# Defect formation energy, outward shift of the neighbours, maximum shift of a host atom and maximum gap near the Fermi level of sulfur vacancies from calculation

The following table summarizes the defect formation energy, outward shift of the neighbours, maximum shift of a host atom and maximum gap near the Fermi level calculated for 9 sulfur vacancies, where every calculation used PBE in GPAW.

| crystal | crystal structure | defect | defect formation energy (eV) | mean outward shift of neighbours (Å) | max. shift of a host atom (Å) | max. gap near the Fermi level (eV) |
|---|---|---|---|---|---|---|
| HfTiS4 | Pc | S vacancy (site 4 of 4), cell of 23 atoms | 1.990 | 0.140 | 0.517 | 0.3 |
| Zn3SeS2 | Cm | S vacancy (site 1 of 2), +1.2% biaxial strain in the (11-20) plane, cell of 23 atoms | 3.670 | −0.159 | 0.657 | 1.2 |
| SnS2 | – | S vacancy, sheet, cell of 35 atoms | 0.970 | 0.113 | 0.588 | 0.7 |
| Zn2SeS | P-4m2 | S vacancy, −1% biaxial strain in the (001) plane, cell of 31 atoms | 3.533 | −0.071 | 0.651 | 1.9 |
| Ga2S3 | Cc | S vacancy (site 2 of 3), cell of 29 atoms | 1.565 | −0.038 | 0.677 | 1.4 |
| Pb2SeS | R-3m | S vacancy, cell of 27 atoms | 2.049 | −0.041 | 0.048 | 0.4 |
| Ga2Se2S | P1 | S vacancy (site 2 of 2), cell of 29 atoms | 2.584 | −0.064 | 0.724 | 1.3 |
| ZnS | P6_3mc | S vacancy (site 2 of 2), +2.4% biaxial strain in the (0001) plane, cell of 31 atoms | 3.646 | −0.086 | 0.663 | 1.6 |
| Ga2TeS2 | I4_1md | S vacancy, cell of 29 atoms | 2.103 | 0.047 | 1.023 | 1.4 |

Across the table, the outward shift of the neighbours generally runs opposite to the defect formation energy: where the defect formation energy is higher, the outward shift of the neighbours is usually smaller. Not all pairs follow the trend. For the S vacancy in HfTiS4, the defect formation energy is higher than for the S vacancy in SnS2 (1.990 eV against 0.970 eV), while the outward shift of the neighbours of the S vacancy in HfTiS4 (0.140 Å) is larger than that of the S vacancy in SnS2 (0.113 Å). A mean outward shift of the neighbours of −0.105 Å is found for the 3 crystals that contain zinc, against 0.026 Å for the remaining crystals. The defects are neutral. Their energies refer to the exchange of atoms with the pure elements.